Listed are 8 crystals that contain niobium with their band gap, density and mean nearest-neighbour distance, all computed at the r2SCANh level in VASP.

```
crystal       structure  band gap (eV)  density (g/cm³)  mean nearest-neighbour distance (Å)
KNbO3               R3m          3.529              4.6                                 2.06
NbAlPb2O6         Fm-3m          3.799              8.7                                 2.10
NbRuAs     half-Heusler          1.081              8.6                                 2.56
Ca2NbAlO6         Fm-3m          4.349              4.4                                 2.04
NbRuSb     half-Heusler          1.058              9.1                                 2.66
Sr2NbAlO6         Fm-3m          4.339              5.5                                 2.08
NbRuP      half-Heusler          0.980              7.7                                 2.51
NbRuBi     half-Heusler          1.153             10.9                                 2.71
```

- The highest density belongs to NbRuBi (10.9 g/cm³), the lowest density to Ca2NbAlO6 (4.4 g/cm³).
- Crystals with a higher density mostly have a larger mean nearest-neighbour distance.
- The tendency fails for NbAlPb2O6 compared with NbRuAs: density 8.7 g/cm³ against 8.6 g/cm³, yet mean nearest-neighbour distance 2.10 Å against 2.56 Å, so its mean nearest-neighbour distance is smaller despite its higher density.